The table lists the formation energy, band gap and density of 12 crystals of space group R32, calculated with PBEsol in SIESTA.

| crystal | formation energy (eV/atom) | band gap (eV) | density (g/cm³) |
|---|---|---|---|
| Au5As | 0.086 | 0.00 | 16.735 |
| Pb5Sb | 0.020 | 0.00 | 10.593 |
| ScAlO3 | -3.449 | 4.36 | 3.949 |
| SrAl2PbO6 | -2.461 | 0.00 | 6.869 |
| Ag5As | 0.053 | 0.00 | 9.904 |
| InCu5 | 0.054 | 0.00 | 9.251 |
| YGa3B4O12 | -2.462 | 4.58 | 4.573 |
| Sr3CaSi8 | -0.455 | 0.00 | 3.236 |
| Li3GaO3 | -1.746 | 2.03 | 2.407 |
| ScInO3 | -2.745 | 2.69 | 5.606 |
| Cu5As | 0.054 | 0.00 | 8.926 |
| Ag5Sb | 0.029 | 0.00 | 10.014 |

The formation energy was highest for Au5As (0.086 eV/atom) and lowest for ScAlO3 (-3.449 eV/atom). Crystals with a higher formation energy generally had a smaller band gap, although the trend was not strict. For YGa3B4O12 and ScAlO3, the relation was reversed: YGa3B4O12 had the higher formation energy (-2.462 eV/atom, compared with -3.449 eV/atom), yet its band gap (4.58 eV) was larger than that of ScAlO3 (4.36 eV). In the series Cu5As 0.054 eV/atom, Ag5As 0.053 eV/atom, Au5As 0.086 eV/atom, where only one element changed down a group, the formation energy did not change monotonically.